## Crystals of three elements: calculated volume per atom, density and minimum direct gap

In this example we consider 6 crystals of three elements. For each of them the volume per atom, density and minimum direct gap were calculated at the revPBE+D3 level using GPAW, and the results are collected in the following table.

| crystal | volume per atom (Å³) | density (g/cm³) | minimum direct gap (eV) |
|---|---|---|---|
| GaAlN2 (Pmc2_1) | 11.220 | 4.61 | 2.87 |
| GeSiC2 (P6_3mc) | 11.337 | 4.57 | 3.62 |
| AgBiS2 (R-3m) | 22.274 | 7.10 | 1.32 |
| SiPbC2 (P6_3mc) | 14.151 | 7.61 | 0.78 |
| SiSnC2 (P6_3mc) | 13.221 | 5.36 | 2.27 |
| GaSBr (Pmmn) | 23.195 | 4.34 | 1.48 |

Of the crystals in the table, GaSBr has the largest volume per atom, 23.195 Å³, and GaAlN2 has the smallest, 11.220 Å³. When we compare volume per atom and minimum direct gap, we find that they tend to move in opposite directions: a larger volume per atom mostly goes with a smaller minimum direct gap. Not every crystal fits this picture. For GaSBr the volume per atom is 23.195 Å³, which is larger than the 14.151 Å³ of SiPbC2, but for SiPbC2 the minimum direct gap is 0.78 eV, and that of GaSBr, 1.48 eV, is larger. If we separate the 3 crystals that contain carbon from the rest, we find an average volume per atom of 12.903 Å³ for this group and 18.896 Å³ for the remaining crystals.